Calculated electron affinity, band gap and ionisation energy of films with (100) faces

We calculated the electron affinity, band gap and ionisation energy of 14 films with (100) faces using PW91 as implemented in SIESTA 5.4.2. The table below collects the values. The calculations started from structures that had already been relaxed with PBEsol.

```
crystal         crystal structure                   film  electron affinity (eV)  band gap (eV)  ionisation energy (eV)
In3SbAs2(100)               I-4m2                  6.6 Å                    4.38           0.24                     4.6
VZn2BAs4(100)                 I-4                  5.3 Å                    4.46           0.29                     4.8
Al3Ga2Sb5(100)                 C2                  9.7 Å                    3.95           0.54                     4.5
In2O3(100)                   C2/m                  5.8 Å                    5.52           0.84                     6.4
Sc3Ga2N5(100)                C2/m                  9.0 Å                    3.17           0.89                     4.1
AlIn2N3(100)               Cmc2_1                 10.2 Å                    4.12           0.98                     5.1
Si3GeSn2(100)               I-4m2        6.2 Å, H-capped                    3.52           1.10                     4.6
AlIn2P3(100)                I-4m2                  8.1 Å                    3.95           1.28                     5.2
SiGe(100)                   I-4m2        5.9 Å, H-capped                    3.22           1.47                     4.7
MgZnO2(100)                Pmn2_1                  9.8 Å                    3.42           2.27                     5.7
ZrO2(100)                  Pca2_1                 10.5 Å                    3.69           3.51                     7.2
SrZrO3(100)                  Pnma                  8.7 Å                    2.03           3.56                     5.6
YAlO3(100)                   Pnma                  8.0 Å                    2.71           3.56                     6.3
HfO2(100)                       –  7 Å, O at the surface                    1.97           3.73                     5.7
```

Where the electron affinity was larger, the band gap was usually smaller. The tendency did not hold for ZrO2(100) and Sc3Ga2N5(100). Although ZrO2(100) had the larger electron affinity, 3.69 eV against 3.17 eV, its band gap was larger (3.51 eV against 0.89 eV). For the 6 crystals that contain oxygen, the average band gap was 2.91 eV. The remaining crystals averaged 0.85 eV. No crystal in the table exceeded the band gap of HfO2(100), which came to 3.73 eV, and none fell below the 0.24 eV of In3SbAs2(100).